**Computed mean nearest-neighbour distance and formation energy of crystals of space group Pmmn**

The values of mean nearest-neighbour distance and formation energy in the table come from LDA calculations in VASP 6.6.1 on 9 crystals of space group Pmmn. We derive the mean atomic mass from the formula, not from the calculations.

```
crystal   mean nearest-neighbour distance (Å)  formation energy (eV/atom)  mean atomic mass (u)
Ti3Cu2Ag                                2.567                     -0.1097                    63
Ti3AlCu2                                2.575                     -0.2085                    50
Nb2Se5                                  2.393                     -0.3715                    83
ZrTiSi2                                 2.589                     -0.6459                    49
ZrTiSi4                                 2.513                     -0.7075                    42
Nb2S5                                   2.259                     -0.7307                    49
Nb2O5                                   1.863                     -3.0401                    38
Ta2O5                                   1.925                     -3.1819                    63
ZrHfO4                                  2.063                     -3.9291                    56
```

Where the formation energy is higher, the mean nearest-neighbour distance is usually larger too. One exception involves Ti3Cu2Ag and ZrTiSi2. The formation energy of Ti3Cu2Ag is higher (-0.1097 eV/atom against -0.6459 eV/atom), but its mean nearest-neighbour distance is smaller (2.567 Å against 2.589 Å).

A similar exception appears for Nb2O5 and ZrHfO4: the formation energy of Nb2O5 is higher than that of ZrHfO4 (-3.0401 eV/atom against -3.9291 eV/atom), but the mean nearest-neighbour distance of Nb2O5 is smaller (1.863 Å against 2.063 Å). The mean nearest-neighbour distance reaches its maximum for ZrTiSi2 (2.589 Å) and its minimum for Nb2O5 (1.863 Å). In Nb2O5 1.863 Å, Nb2S5 2.259 Å, Nb2Se5 2.393 Å, each step down the group raises the mean nearest-neighbour distance.